**Table of electron affinity, minimum direct gap and ionisation energy for films that contain zinc**

The following table gives electron affinity, minimum direct gap and ionisation energy for 10 films that contain zinc. Each value is a calculated one. The method is PBEsol, and the program is Quantum ESPRESSO. A separate relaxation with PBE gave the crystal structures used here.

| crystal | crystal structure | film | electron affinity (eV) | minimum direct gap (eV) | ionisation energy (eV) |
|---|---|---|---|---|---|
| ZnGeN2(100) | Pna2_1 | 13.8 Å | 4.55 | 0.99 | 5.539 |
| ZnCdTe2(11-20) | P3m1 | 9.0 Å | 3.77 | 1.67 | 5.434 |
| Mg2ZnCdO4(110) | P4mm | 11.1 Å | 3.92 | 1.60 | 4.783 |
| ZnSnO3(10-11) | R-3 | 8.8 Å | 5.70 | 1.20 | 6.880 |
| ZnHg4S5(11-20) | R3m | 8.3 Å | 4.87 | 0.88 | 5.741 |
| MgZnO2(10-10) | R-3m | 5.3 Å | 3.88 | 1.05 | 4.933 |
| ZnHg2Te3(010) | Imm2 | 20.6 Å | 4.76 | 0.25 | 4.998 |
| Li2ZnCdP2(11-20) | R3m | 4.2 Å | 2.84 | 1.41 | 4.247 |
| CaZn2As2(10-11) | P-3m1 | 9.7 Å | 3.94 | 0.75 | 4.689 |
| CdZnS2(11-20) | P3m1 | 8.0 Å | 4.14 | 2.02 | 6.159 |

In most cases, a larger electron affinity comes with a higher ionisation energy. CaZn2As2(10-11) and ZnCdTe2(11-20) break the pattern. The electron affinity is 3.94 eV for CaZn2As2(10-11) and 3.77 eV for ZnCdTe2(11-20). The ionisation energy is 4.689 eV for CaZn2As2(10-11) and 5.434 eV for ZnCdTe2(11-20), so that of CaZn2As2(10-11) is lower. Of all crystals here, ZnSnO3(10-11) has the highest ionisation energy, with 6.880 eV. At the other end is Li2ZnCdP2(11-20), with 4.247 eV.